The minimum direct gap, ionisation energy and electron affinity of 7 films with (010) faces that contain oxygen are shown below. They were computed with CP2K at the LDA level. All structures were first relaxed with r2SCAN. The values were then calculated on these structures.

| crystal | crystal structure | film | minimum direct gap (eV) | ionisation energy (eV) | electron affinity (eV) |
|---|---|---|---|---|---|
| ScOF(010) | P2_1/c | 10.2 Å | 2.8 | 4.1 | 1.27 |
| LaCO(010) | C2/m | 5.9 Å | 2.8 | 4.5 | 1.79 |
| MgZnO2(010) | Cm | 8.2 Å | 2.0 | 5.9 | 3.97 |
| Ti2N2O(010) | Cc | 7.7 Å | 1.7 | 6.6 | 5.01 |
| V2O5(010) | Pmmn | 17.5 Å | 1.4 | 6.9 | 6.01 |
| MgCd3O4(010) | Amm2 | 12.9 Å | 0.6 | 5.9 | 5.33 |
| In2O3(010) | Pbcn | 11.1 Å | 0.3 | 6.8 | 6.51 |

Most crystals with a larger minimum direct gap show a smaller electron affinity. V2O5(010) goes against this tendency when set beside MgCd3O4(010). Its minimum direct gap is larger (1.4 eV against 0.6 eV). Its electron affinity is larger (6.01 eV against 5.33 eV).